Using UPET at the PET-MAD-S 1.6 level, we calculated the mean nearest-neighbour distance and elastic constant C44 of 16 crystals of space group R-3m that contain nitrogen. The results are tabulated below.

| crystal | mean nearest-neighbour distance (Å) | C44 (GPa) |
|---|---|---|
| AlWN2 | 2.04 | 261 |
| Zr2Ti2CN3 | 2.21 | 184 |
| Zr2Hf3N5 | 2.26 | 174 |
| Zr7C3N4 | 2.30 | 167 |
| ScAlN2 | 2.11 | 159 |
| ZrNb3N4 | 2.22 | 159 |
| Hf2Nb3N5 | 2.21 | 159 |
| Sc2Nb2CN3 | 2.21 | 148 |
| Sc2Al2InN5 | 2.15 | 143 |
| Sc6InN7 | 2.25 | 136 |
| AlGa4N5 | 2.08 | 134 |
| GaInN2 | 2.19 | 104 |
| GaIn4N5 | 2.27 | 96 |
| Cd2NF | 2.38 | 18 |
| HgCN2 | 1.53 | 2 |
| NaN3 | 1.50 | 0 |

At 261 GPa, the elastic constant C44 of AlWN2 is the highest in the set. At the other end, NaN3 has an elastic constant C44 of 0 GPa. Within this set, knowing the mean nearest-neighbour distance of a crystal says little about its elastic constant C44. The mean elastic constant C44 is 174 GPa among the 4 crystals that contain aluminium and 112 GPa among the rest.